### Point defects in crystals that contain tellurium compared by distance to the site's neighbours and maximum gap near the Fermi level

VASP 6.6.1 calculations with PBEsol give the distance to the site's neighbours and maximum gap near the Fermi level of the 17 point defects in crystals that contain tellurium listed here.

| crystal | crystal structure | defect | mean distance to neighbours (Å) | max. gap near the Fermi level (eV) |
|---|---|---|---|---|
| Li2Te | antifluorite | 6.25% As | 2.62 | 2.158 |
| MgZnTe2 | P-4m2 | Cl-doped, cell of 32 atoms | 2.77 | 1.379 |
| Mg4TeS3 | P3m1 | 8.33% Cl | 2.65 | 1.181 |
| MgCd2Te3 | Imm2 | Ga-doped, cell of 30 atoms | 2.76 | 0.841 |
| BiSbTe3 | – | Pb-doped, sheet, cell of 20 atoms | 3.17 | 0.752 |
| MgTe | I4/mmm | 3.7% Sb, +1.5% biaxial strain in the (001) plane | 3.02 | 0.740 |
| ZnCd2Te3 | I-4m2 | Cu-doped, cell of 30 atoms | 2.57 | 0.719 |
| BiSb3Te5Se | – | 20% P, sheet | 2.65 | 0.702 |
| Zn3Te2Se | Cm | 16.7% Ga | 2.69 | 0.662 |
| TiRuTe | half-Heusler | Sb-doped, cell of 24 atoms | 2.64 | 0.659 |
| Zn3CdTe2Se2 | Pm | Cl-doped, cell of 32 atoms | 2.70 | 0.477 |
| Zn5HgTe4Se2 | P3m1 | P-doped, cell of 36 atoms | 2.41 | 0.344 |
| NaBiTe2 | R3m | 25% Mg | 2.80 | 0.337 |
| Zn3HgTe4 | P3m1 | 8.33% Al | 2.68 | 0.285 |
| CdTe | wurtzite | 12.5% Ga | 2.78 | 0.222 |
| MgHgTe2 | R3m | Ag-doped, cell of 28 atoms | 2.73 | 0.216 |
| BeTe | wurtzite | 25% Bi | 2.55 | 0.205 |

Extremes of maximum gap near the Fermi level: Li2Te with 6.25% As at 2.158 eV and BeTe with 25% Bi at 0.205 eV. Across the table, the distance to the site's neighbours gives little indication of the maximum gap near the Fermi level. Despite similar distances to the site's neighbours, 2.65 Å and 2.68 Å, the maximum gap near the Fermi level of Mg4TeS3 with 8.33% Cl (1.181 eV) differs clearly from that of Zn3HgTe4 with 8.33% Al (0.285 eV). The mean maximum gap near the Fermi level is 0.282 eV for the 3 crystals that contain mercury and 0.788 eV for all others.